For 12 films that contain lithium, the electron affinity, minimum direct gap and ionisation energy were calculated with PBE in CP2K, and the results are collected in the table. Structural relaxation was done beforehand with PBEsol, a different method from that of the calculations themselves.

| crystal | crystal structure | film | electron affinity (eV) | minimum direct gap (eV) | ionisation energy (eV) |
|---|---|---|---|---|---|
| Li3P(10-10) | P6_3/mmc | 14.6 Å | 3.6 | 0.43 | 4.0 |
| LiAsSe2(110) | C2/m | 10.8 Å | 4.5 | 0.54 | 5.1 |
| LiScTe4(001) | P2_1/c | 7.0 Å | 4.2 | 0.75 | 4.8 |
| LiCuS2(100) | Pnnm | 11.7 Å | 5.3 | 1.00 | 6.0 |
| Li2ZrN2(10-11) | P-3m1 | 7.5 Å | 2.4 | 1.35 | 3.4 |
| NaLiH4N2(010) | Fdd2 | 6.3 Å | 1.5 | 2.26 | 3.8 |
| LiAgCl2(10-10) | R-3m | 5.4 Å | 3.5 | 2.60 | 6.1 |
| Li2ScInO4(100) | I-4m2 | 8.5 Å | 2.7 | 2.98 | 5.4 |
| LiAlO2(11-20) | R-3m | 7.0 Å | 2.4 | 3.28 | 5.7 |
| LiGeBO4(100) | I-4 | 9.0 Å | 3.9 | 3.41 | 7.2 |
| NaLiCl2(110) | P4/mmm | 10.7 Å | 1.4 | 5.45 | 6.8 |
| Li2BrCl(11-20) | P3m1 | 4.0 Å | 2.1 | 5.66 | 7.6 |

Crystals with a higher ionisation energy tend to have a larger minimum direct gap as well. The trend does not hold everywhere. Compared with Li2ZrN2(10-11), LiAsSe2(110) has a higher ionisation energy (5.1 eV against 3.4 eV), but its minimum direct gap is smaller (0.54 eV against 1.35 eV). Among these crystals, the minimum direct gap is largest for Li2BrCl(11-20) and smallest for Li3P(10-10), at 5.66 eV and 0.43 eV respectively.